## Density and volume per atom for a set of crystals of space group P6/mmm that contain carbon

For 13 crystals of space group P6/mmm that contain carbon, the density and volume per atom given below were obtained from PBE calculations carried out in VASP. Unlike the other columns, the mean atomic mass is determined by the formula alone and was not calculated.

```
crystal  mean atomic mass (u)  density (g/cm³)  volume per atom (Å³)
Zr2Si2C                 50.13              3.7                  22.8
Sr2BiC3                 70.04              5.5                  21.3
As2CO3                  34.98              4.5                  13.0
Ca2SiC6                 20.03              1.8                  18.5
Hf3C4                   83.36              7.8                  17.8
B5C2                    11.15              1.9                  10.0
AlC5                    14.51              2.5                   9.5
MnC6                    18.14              3.5                   8.5
Si5C                    25.41              3.2                  13.4
HfB4C                   38.96              5.4                  12.1
B5C                     11.01              2.6                   6.9
NbC2                    38.98              7.2                   9.1
Mg4C3                   19.04              2.5                  12.8
```

Among these crystals, Zr2Si2C has the largest volume per atom (22.8 Å³) and B5C the smallest volume per atom (6.9 Å³). A higher mean atomic mass is, for most entries, accompanied by a larger volume per atom.

NbC2 and Ca2SiC6 run counter to this tendency. With 38.98 u, NbC2 has a higher mean atomic mass than Ca2SiC6 with 20.03 u, but a smaller volume per atom: 9.1 Å³ compared with 18.5 Å³. Separating the 3 crystals that contain silicon from the others gives mean volumes per atom of 18.2 Å³ and 12.1 Å³, respectively.